SIESTA calculations at the PBEsol level gave the density, volume per atom and bulk modulus of the 13 crystals that contain magnesium listed here. No calculation enters the mean atomic mass, which follows from the formula.

```
crystal             density (g/cm³)  volume per atom (Å³)  mean atomic mass (u)  bulk modulus (GPa)
MgZnSn2O6 (R3)                6.062                  11.6                  42.3               156.1
MgZnCdSnO4 (Pmmm)             6.402                  12.5                  48.1               139.9
MgGeP2 (I-42d)                2.942                  22.4                  39.7                67.3
CaMgCuS3 (P-62m)              3.031                  20.5                  37.4                63.1
Lu2MgIn (Heusler)             8.487                  23.9                 122.3                61.0
MgCdS2 (P3m1)                 3.479                  24.0                  50.2                59.0
K2MgF4 (I4/mmm)               2.882                  14.7                  25.5                54.5
MgSc (CsCl type)              2.546                  22.6                  34.6                51.2
Mg2InSn (Cmmm)                5.068                  23.1                  70.5                49.2
MgIn2Sn (Cmmm)                6.256                  24.7                  93.2                45.6
SrMgSi (P4/nmm)               3.055                  25.4                  46.7                45.5
Mg2AlAgTe4 (I-42m)            4.477                  32.2                  86.7                42.3
LiMg2 (P6_3/mmc)              1.447                  21.3                  18.5                30.8
```

As a rule, a larger volume per atom goes with a lower bulk modulus in this table. MgCdS2 runs against this: its volume per atom is larger than that of LiMg2 (24.0 Å³ against 21.3 Å³), but its bulk modulus is higher (59.0 GPa against 30.8 GPa). Mean bulk modulus: 97.7 GPa for the 4 crystals that contain tin, 52.7 GPa for the rest.